## Mean nearest-neighbour distance and density of crystals of two elements

Below are calculated mean nearest-neighbour distance and density for 8 crystals of two elements. Method: optB88-vdW, program: CP2K. No calculation is behind the mean atomic mass. It is read off the formula.

```
crystal	structure	mean atomic mass (u)	mean nearest-neighbour distance (Å)	density (g/cm³)
PtSe2	CdI2 type	117.7	2.5556	9.0
Cd3As2	Pn-3m	97.4	2.8156	5.9
TeO2	P4_12_12	53.2	1.9607	5.8
CaPd	CsCl type	73.2	3.0429	5.6
Al2Cu	I4/mcm	39.2	2.5547	4.3
MgB2	P6/mmm	15.3	2.0255	2.6
SO2	Aea2	21.4	1.4586	2.1
NaH	P6_3/mmc	12.0	2.2879	1.2
```

- Crystals with a higher density mostly have a higher mean atomic mass as well, though not in every case.
- This does not hold for TeO2 and CaPd, though: the density of TeO2 is higher (5.8 g/cm³ compared with 5.6 g/cm³), yet its mean atomic mass is lower than that of CaPd (53.2 u compared with 73.2 u).
- The highest density belongs to PtSe2 (9.0 g/cm³), the lowest to NaH (1.2 g/cm³).
- The density hardly differs between Cd3As2 (5.9 g/cm³) and TeO2 (5.8 g/cm³), yet the mean atomic mass does: 97.4 u against 53.2 u.